Below you will find effective hole mass and band gap of 6 crystals that contain boron. The numbers come from LAK calculations run in VASP 6.6.1. The crystal structures had been relaxed beforehand with rev-vdW-DF2. Unlike the other columns, mean atomic mass follows from the chemical formula alone.

| crystal | structure | hole mass (mₑ) | band gap (eV) | mean atomic mass (u) |
|---|---|---|---|---|
| B2SeC | R3m | 0.3 | 1.05 | 28 |
| B2SeC | P3m1 | 0.3 | 1.12 | 28 |
| B5SbN6 | Cm | 1.2 | 3.14 | 22 |
| B2CS | P3m1 | 0.5 | 1.99 | 16 |
| ScB5N6 | Cm | 2.1 | 3.64 | 15 |
| AlB5N6 | Cm | 1.0 | 3.30 | 14 |

If we split the table, the 3 crystals that contain carbon come to 0.4 mₑ on average for effective hole mass, and the remaining ones to 1.4 mₑ. Sorting by effective hole mass mostly sorts by band gap as well: crystals with a larger effective hole mass generally show a larger band gap. B5SbN6 and AlB5N6 are a case where it does not hold. B5SbN6 has 1.2 mₑ for effective hole mass and AlB5N6 has 1.0 mₑ, yet the band gap of B5SbN6 is smaller, at 3.14 eV against 3.30 eV.